Maximum gap near the Fermi level and change in volume per atom calculated for point defects in crystals that contain iodine

The table lists the maximum gap near the Fermi level and change in volume per atom of 14 point defects in crystals that contain iodine, as calculated with PBEsol in VASP 6.6.1.

| crystal | crystal structure | defect | max. gap near the Fermi level (eV) | change in volume (%) |
|---|---|---|---|---|
| TlPbI3 | Cmcm | 5.56% Se | 1.76 | −1.53 |
| CuI | zinc blende | S-doped, cell of 32 atoms | 1.24 | −2.71 |
| Ag2IBr | R3m | S-doped, cell of 28 atoms | 0.94 | −2.21 |
| Cu4ICl3 | R3m | Te-doped, −1% biaxial strain in the (111) plane, cell of 32 atoms | 0.56 | 0.08 |
| K3Mo2IO7 | P6_3/mmc | W-doped, cell of 26 atoms | 2.86 | 0.45 |
| NaI | rock salt | 12.5% Te | 2.79 | −0.33 |
| Cs2ZrI6 | Fm-3m | 12.5% Ba | 1.59 | −0.45 |
| AgI | wurtzite | 25% Zn | 0.34 | 0.51 |
| LiIO3 | P6_3 | 16.7% N | 1.95 | −1.20 |
| Cu3AgI4 | P-43m | 6.25% Te | 1.03 | −0.43 |
| Ca2AsI | P3m1 | 11.1% Sn | 1.01 | 1.37 |
| Cs2IBr | P4/mmm | Te-doped, cell of 32 atoms | 2.92 | 1.01 |
| Cd2As3I | C2/c | 25% Se | 0.62 | −2.94 |
| Cu4I3Cl | P-42m | 8.33% S, −1% biaxial strain in the (001) plane | 0.92 | −1.96 |

Among the crystals listed, Ca2AsI with 11.1% Sn has the largest change in volume per atom, at 1.37 %, and Cd2As3I with 25% Se the smallest, at −2.94 %. For these crystals, the change in volume per atom cannot be judged from the maximum gap near the Fermi level, as no clear trend is seen. A close match in the maximum gap near the Fermi level is found between Cu3AgI4 with 6.25% Te and Ca2AsI with 11.1% Sn (1.03 eV and 1.01 eV). Their changes in volume per atom, −0.43 % and 1.37 %, are clearly apart.